This table holds 14 crystals of three elements. Its columns give the longitudinal speed of sound, mean nearest-neighbour distance, Young's modulus and Poisson's ratio. All values came from PBEsol calculations in the unnamed plane-wave code.

| crystal | longitudinal speed of sound (km/s) | mean nearest-neighbour distance (Å) | Young's modulus (GPa) | Poisson's ratio |
|---|---|---|---|---|
| SnPb3Se4 (Cmmm) | 3.460 | 3.0139 | 76 | 0.2657 |
| Sn4Se5S3 (Cm) | 3.580 | 2.6346 | 58 | 0.2404 |
| CaPbCl4 (R-3m) | 3.814 | 2.8838 | 35 | 0.3630 |
| NaMgAs (P4/nmm) | 4.593 | 2.7755 | 52 | 0.2491 |
| Ti2CuMo (P4/mmm) | 5.532 | 2.6674 | 129 | 0.3628 |
| TaAl3Rh2 (P4mm) | 5.564 | 2.5624 | 195 | 0.3198 |
| Al2In3P5 (R3m) | 5.578 | 2.4431 | 94 | 0.2879 |
| NbIr2Mo5 (P-4m2) | 5.889 | 2.5535 | 311 | 0.3227 |
| ThB2C (R-3m) | 6.319 | 1.7713 | 317 | 0.2242 |
| Al2NiCu (Heusler) | 6.381 | 2.5136 | 175 | 0.3120 |
| B3Sb2As (P3m1) | 6.412 | 2.1653 | 227 | 0.1683 |
| V2NiS4 (C2/m) | 6.606 | 2.2959 | 175 | 0.2568 |
| TaMoC2 (Pmm2) | 7.092 | 2.2009 | 471 | 0.2678 |
| NbMoN2 (Pnnm) | 8.381 | 2.1819 | 502 | 0.2649 |

- The mean nearest-neighbour distance was largest for SnPb3Se4 (3.0139 Å) and smallest for ThB2C (1.7713 Å).
- A higher longitudinal speed of sound generally went with a smaller mean nearest-neighbour distance. This was a tendency, not a strict rule.
- Compare V2NiS4 with ThB2C. The longitudinal speed of sound of V2NiS4 was 6.606 km/s, that of ThB2C was 6.319 km/s. The mean nearest-neighbour distance came to 2.2959 Å and 1.7713 Å. So the mean nearest-neighbour distance of V2NiS4 was larger, against the tendency.
- Compare ThB2C with Al2NiCu. Their longitudinal speed of sound values were close, 6.319 km/s and 6.381 km/s. Their mean nearest-neighbour distance values, 1.7713 Å and 2.5136 Å, were clearly apart.